Listed below are 16 point defects in crystals that contain carbon together with their change in volume per atom and distance to the site's neighbours. All values were calculated with PET-OMat-S+D3(BJ) using UPET.

| crystal | crystal structure | defect | change in volume (%) | mean distance to neighbours (Å) |
|---|---|---|---|---|
| Si3C5 | P-43m | B-doped, cell of 32 atoms | −2.51 | 1.711 |
| ZrSiC2 | P3m1 | 16.7% Nb | −1.28 | 2.073 |
| SnC | P6_3mc | 6.25% V, +0.8% biaxial strain in the (0001) plane | −0.97 | 2.010 |
| Nb3VC2 | P3m1 | 25% N | −0.68 | 2.167 |
| SiC3 | R3m | O-doped, −0.75% biaxial strain in the (0001) plane, cell of 28 atoms | −0.62 | 2.008 |
| GeC7 | P-43m | Si-doped, cell of 64 atoms | −0.49 | 1.760 |
| Hf2Nb4C5 | C2 | Ta-doped, cell of 33 atoms | −0.10 | 2.206 |
| LiC | Immm | B-doped, −1.5% biaxial strain in the (100) plane, cell of 32 atoms | 0.45 | 1.369 |
| SiC | zinc blende | Li-doped, cell of 54 atoms | 0.72 | 2.055 |
| HfSiC2 | P3m1 | Al-doped, cell of 36 atoms | 0.86 | 2.080 |
| TiSiC2 | P3m1 | Al-doped, cell of 32 atoms | 1.03 | 2.008 |
| C | I4_1/amd | 6.25% B, −1% biaxial strain in the (001) plane | 1.05 | 1.566 |
| Al2CS | R3m | P-doped, −3.6% biaxial strain in the (0001) plane, cell of 28 atoms | 1.12 | 2.263 |
| CsCSN | Pnma | Ga-doped, cell of 32 atoms | 2.05 | 1.747 |
| Si5PbC6 | P3m1 | Sb-doped, cell of 36 atoms | 2.35 | 2.110 |
| VAlC2 | P6_3mc | Pb-doped, cell of 32 atoms | 2.83 | 2.219 |

Between distance to the site's neighbours and change in volume per atom, no clear connection can be made out for these crystals. The distance to the site's neighbours of P-doped Al2CS, 2.263 Å, is the largest value in the table. At the other end, 1.369 Å is obtained for B-doped LiC. Ta-doped Hf2Nb4C5 and Pb-doped VAlC2 have nearly the same distance to the site's neighbours (2.206 Å and 2.219 Å) but clearly different change in volume per atom values (−0.10 % and 2.83 %).